## Calculated band gaps of crystals that contain barium

The table lists the band gaps of 14 crystals that contain barium, calculated with optB88-vdW in SIESTA 5.4.2. Before these calculations, all structures had been relaxed with PBEsol. Mean atomic mass is derived from the formula, not from the calculations.

```
crystal	structure	mean atomic mass (u)	band gap (eV)
Ba2SrTi3O9	P4mm	43.3	1.84
BaSr2Ru3O9	P4/mmm	50.7	0.00
BaHfTi2O6	P4/mmm	50.8	0.00
Ba2ZrTiO6	P4/mmm	51.0	2.27
Ba2ZrTiO6	Fm-3m	51.0	2.39
BaVS3	P6_3/mmc	56.9	0.00
Ba4Nb2O9	P6_3/m	58.6	3.64
BaSrZrHfO6	P4/nmm	59.1	3.36
BaSrZrHfO6	F-43m	59.1	3.43
Ba2HfTiO6	P4mm	59.7	2.48
Ba3ZrOsO7	I4mm	67.1	0.00
Ba2ZnHgO4	P4/mmm	75.6	0.00
Ba2PbO4	I4/mmm	78.0	1.37
Ba2SrPt3Sb3	R32	145.9	0.00
```

With a mean atomic mass of 50.8 u for BaHfTi2O6 and 51.0 u for Ba2ZrTiO6 (Fm-3m), the two are almost equal in mean atomic mass. Their band gap, at 0.00 eV and 2.39 eV, is not. Sorting by mean atomic mass gives no clear ordering of the band gap.

Caveat: these results do not establish that every crystal here can be made. Some exist only on paper.